Below are 9 crystals of space group R-3m with their entropy at 298 K, Poisson's ratio and shear modulus. We computed them with r2SCAN, using VASP 6.6.1.

| crystal | entropy at 298 K (J/(K·mol of atoms)) | Poisson's ratio | shear modulus (GPa) |
|---|---|---|---|
| MgHgO2 | 22.63 | 0.381 | 28 |
| CoPdO2 | 15.93 | 0.320 | 95 |
| CoPtO2 | 16.62 | 0.310 | 116 |
| Ir | 36.71 | 0.289 | 184 |
| GaSb | 38.11 | 0.242 | 32 |
| ZrAl2B6 | 13.92 | 0.239 | 127 |
| ScInTe2 | 46.56 | 0.227 | 23 |
| InBiTe2 | 53.41 | 0.218 | 23 |
| Zr2AlB6 | 12.69 | 0.167 | 193 |

In entropy at 298 K, Zr2AlB6 sits at the bottom with 12.69 J/(K·mol of atoms). InBiTe2 sits at the top with 53.41 J/(K·mol of atoms). Crystals with a higher entropy at 298 K mostly have a lower shear modulus. The trend fails for Ir and CoPdO2. Ir has the higher entropy at 298 K of the two, 36.71 J/(K·mol of atoms) against 15.93 J/(K·mol of atoms). Still, its shear modulus is higher, at 184 GPa against 95 GPa.